### Crystals of space group R3m that contain oxygen: formation energy, effective hole mass, band gap and effective electron mass

The table below lists the formation energy, effective hole mass, band gap and effective electron mass of 12 crystals of space group R3m that contain oxygen, all calculated with PBEsol in VASP 6.6.1.

```
crystal     formation energy (eV/atom)  hole mass (mₑ)  band gap (eV)  electron mass (mₑ)
Ba3TaNbO8                        -2.99            2.16          4.455                0.43
YAsO3                            -2.48            2.26          4.112                0.93
Si3SnO8                          -2.41            2.13          3.212                0.77
InAsO3                           -1.42            2.11          2.578                0.45
SiGeSn2O8                        -1.72            2.81          2.367                0.37
Zn3Al2O6                         -2.17            1.27          1.616                0.28
Sc2Zn2CdO6                       -2.30            1.04          1.391                0.31
Sc2Cd3O6                         -2.13            0.79          0.940                0.26
LaInTeO                          -1.73            0.39          0.820                0.37
SrCaPt3O8                        -1.45            2.62          0.745                1.61
Zn3In2O6                         -1.50            0.70          0.551                0.13
Mg2Cd3O5                         -1.65            0.45          0.297                0.12
```

The table spans effective electron mass values from 0.12 mₑ for Mg2Cd3O5 up to 1.61 mₑ for SrCaPt3O8. A larger effective electron mass mostly comes with a larger effective hole mass in this table, though not in every case. Exceptions exist. Take Si3SnO8: its effective electron mass, 0.77 mₑ, is larger than that of SiGeSn2O8, 0.37 mₑ. Yet its effective hole mass, 2.13 mₑ, is smaller than that of SiGeSn2O8, 2.81 mₑ. A further exception is LaInTeO compared with Sc2Cd3O6. Its effective electron mass is larger, 0.37 mₑ against 0.26 mₑ, but its effective hole mass of 0.39 mₑ is smaller than the 0.79 mₑ of Sc2Cd3O6. Of the crystals listed, 3 contain cadmium. Their mean effective electron mass is 0.23 mₑ, while the others have a mean of 0.59 mₑ.

Calculated with PBEsol, band gaps are usually somewhat smaller than in measurements.